For 8 crystals that contain selenium, Debye temperature, elastic constant C33, mean nearest-neighbour distance and bulk modulus as calculated with PET-OMat-S using UPET. Some of these crystals exist only on paper, and calculations of this kind cannot tell whether they can be made.

| crystal | structure | elastic Debye temperature (K) | C33 (GPa) | mean nearest-neighbour distance (Å) | bulk modulus (GPa) |
|---|---|---|---|---|---|
| YTlSe2 | R-3m | 204 | 70 | 3.003 | 39.6 |
| Zn4BeSe5 | I-4m2 | 291 | 86 | 2.422 | 59.0 |
| InAgSe2 | P3m1 | 161 | 64 | 2.620 | 41.5 |
| MnWSeS | P3m1 | 293 | 243 | 2.472 | 93.1 |
| CdPb4Te4Se | R3m | 117 | 40 | 3.163 | 36.9 |
| Mn2Cd4Se3S3 | P3m1 | 204 | 81 | 2.538 | 49.4 |
| Ge5Te3Se2 | R-3m | 253 | 68 | 2.921 | 46.0 |
| Mg3ZnSe3S | R3m | 270 | 84 | 2.472 | 49.4 |

Elastic constant C33 and bulk modulus tend to rise together in this table. An exception is YTlSe2: its elastic constant C33 is higher than that of InAgSe2 (70 GPa against 64 GPa), yet its bulk modulus is lower (39.6 GPa against 41.5 GPa).